Minimum direct gap and mean nearest-neighbour distance across films with (110) faces

The numbers below are calculated, not measured. They give minimum direct gap and mean nearest-neighbour distance for 14 films with (110) faces, from AM05 runs in SIESTA.

```
crystal       crystal structure                     film  minimum direct gap (eV)  mean nearest-neighbour distance (Å)
MgF2(110)                rutile                   16.4 Å                     5.77                               1.9910
ZrNF(110)          half-Heusler                    3.6 Å                     3.64                               2.0495
InN(110)            zinc blende                    5.4 Å                     0.91                               2.1115
Li2ClF(110)              P4/mmm                   21.2 Å                     6.58                               2.1465
YSc2N3(110)              I4/mmm                    4.6 Å                     0.26                               2.1564
ZnCl2(110)                I-42d                   10.3 Å                     3.77                               2.2468
GaAs(110)           zinc blende                   10.0 Å                     1.16                               2.4587
BaO(110)              rock salt                    5.9 Å                     0.99                               2.6639
ZnSnSb2(110)              I-42d                    4.4 Å                     0.83                               2.6869
NaBr(110)             rock salt                    8.4 Å                     3.96                               2.8890
CsTlI2(110)                   –  11 Å, Tl at the surface                     2.82                               3.5217
CsKI2(110)                    –   11 Å, K at the surface                     3.61                               3.5726
CsRbI2(110)                   –  11 Å, Rb at the surface                     3.69                               3.6528
CsI(110)                      –  11 Å, Cs at the surface                     3.89                               3.7426
```

The mean nearest-neighbour distance ranges from 1.9910 Å for MgF2(110) to 3.7426 Å for CsI(110). I looked for a relation between mean nearest-neighbour distance and minimum direct gap. In this table there isn't a clear one.